**Maximum zone-centre phonon frequency without LO shift and mean nearest-neighbour distance of crystals that contain potassium**

For 6 crystals that contain potassium, maximum zone-centre phonon frequency without LO shift and mean nearest-neighbour distance were calculated with WC, using GPAW. The results are tabulated below.

```
crystal     structure  max. phonon at Γ, no LO shift (cm⁻¹)  mean nearest-neighbour distance (Å)
K2Te     antifluorite                                110.01                                 3.51
K2Se     antifluorite                                120.49                                 3.30
KHgSb          P6_3mc                                126.92                                 3.02
KCdSb          P4/nmm                                143.75                                 3.14
K2S      antifluorite                                164.10                                 3.18
KInSe2          P-4m2                                218.37                                 2.74
```

Mean nearest-neighbour distance and maximum zone-centre phonon frequency without LO shift tend to move in opposite directions: where mean nearest-neighbour distance is larger, maximum zone-centre phonon frequency without LO shift is usually lower. The tendency does not hold for K2S and KHgSb. Despite a larger mean nearest-neighbour distance (3.18 Å against 3.02 Å), K2S has a higher maximum zone-centre phonon frequency without LO shift, 164.10 cm⁻¹ against 126.92 cm⁻¹. Replacing one element by the next heavier one in its group lowers maximum zone-centre phonon frequency without LO shift each time: K2S 164.10 cm⁻¹, K2Se 120.49 cm⁻¹, K2Te 110.01 cm⁻¹.